This table collects calculated minimum direct gap and mean nearest-neighbour distance for 18 crystals of two elements, obtained with WC in GPAW 26.7.0.

```
crystal	structure	minimum direct gap (eV)	mean nearest-neighbour distance (Å)
LiF	rock salt	8.776	2.03
MgO	rock salt	4.628	2.11
PbF2	fluorite	4.397	2.55
HfO2	fluorite	3.692	2.19
BP	zinc blende	3.404	1.96
TeO2	P4_12_12	2.994	1.90
BAs	wurtzite	2.147	2.06
ZnS	zinc blende	2.058	2.32
SnO2	fluorite	1.572	2.20
ZnS2	Pa-3	1.473	2.22
NiF2	rutile	1.255	1.98
ZnSe	zinc blende	1.219	2.44
Mg3Sb2	P-3m1	1.123	2.87
SnO2	rutile	0.991	2.06
CaSe	CsCl type	0.654	3.12
ZnO	zinc blende	0.597	1.97
FeF2	rutile	0.307	1.98
FeF2	P4_2/mnm	0.302	1.98
```

The largest minimum direct gap in the table belongs to LiF (8.776 eV), the smallest to FeF2 (P4_2/mnm) (0.302 eV). Across the table, knowing the minimum direct gap of a crystal says little about its mean nearest-neighbour distance. Down one group, with everything else unchanged, the minimum direct gap changes direction along the way: ZnO 0.597 eV, ZnS 2.058 eV, ZnSe 1.219 eV.